**Calculated mean nearest-neighbour distance and surface energy across films with (101) faces**

We run UPET with PET-MAD-S 1.6 on 13 films with (101) faces and report their calculated mean nearest-neighbour distance and surface energy in the table.

| crystal | crystal structure | film | mean nearest-neighbour distance (Å) | surface energy (J/m²) |
|---|---|---|---|---|
| Zr2Rh(101) | I4/mcm | 10.5 Å | 2.69 | 1.9 |
| GeO2(101) | rutile | 9.6 Å | 1.81 | 1.7 |
| SrCu2As2(101) | I4/mmm | 3.9 Å | 2.48 | 0.8 |
| TiNb2Mo3(101) | P4/mmm | 12.0 Å | 2.68 | 2.8 |
| MgF2(101) | rutile | 7.7 Å | 1.94 | 0.9 |
| CuIr2(101) | I4/mcm | 7.1 Å | 2.51 | 1.5 |
| In2Ag(101) | I4/mcm | 4.5 Å | 2.84 | 0.6 |
| BaRu2As2(101) | I4/mmm | 3.9 Å | 2.61 | 1.4 |
| Th2Cu(101) | I4/mcm | 4.4 Å | 2.89 | 1.3 |
| W2B(101) | I4/mcm | 3.6 Å | 2.25 | 3.4 |
| Th2Al(101) | I4/mcm | 13.5 Å | 3.06 | 1.3 |
| Al3Ru2(101) | I4/mmm | 6.0 Å | 2.48 | 2.7 |
| BaRh2As2(101) | I4/mmm | 3.8 Å | 2.58 | 1.0 |

We find no clear link between the surface energy and the mean nearest-neighbour distance in this set. At 3.4 J/m², the surface energy of W2B(101) exceeds that of every other crystal here, and at 0.6 J/m², the surface energy of In2Ag(101) falls below all the rest.